We calculated band gap and formation energy for 6 crystals of space group Pa-3 that contain oxygen with PBEsol, running Quantum ESPRESSO 7.5. The values follow. The mean atomic mass column follows directly from each formula. Measured band gaps are usually larger than those calculated with PBEsol.

| crystal | band gap (eV) | mean atomic mass (u) | formation energy (eV/atom) |
|---|---|---|---|
| AlHO2 | 5.4 | 15.00 | -2.252 |
| SnTe2O6 | 3.4 | 52.21 | -1.177 |
| SnSe2O6 | 2.9 | 41.41 | -1.088 |
| SnS2O6 | 2.1 | 30.98 | -1.318 |
| IrO2 | 0.0 | 74.74 | -0.812 |
| RuO2 | 0.0 | 44.36 | -1.081 |

- As a rule, though not in every case, the crystals with a larger band gap have a lower formation energy.
- SnTe2O6 and SnS2O6 go against this tendency. The band gap of SnTe2O6 is 3.4 eV and that of SnS2O6 is 2.1 eV, but the formation energy of SnTe2O6, -1.177 eV/atom, is higher than that of SnS2O6, -1.318 eV/atom.
- The band gap rises at every step of SnS2O6 2.1 eV, SnSe2O6 2.9 eV, SnTe2O6 3.4 eV, where a single element is replaced by the next one down its group.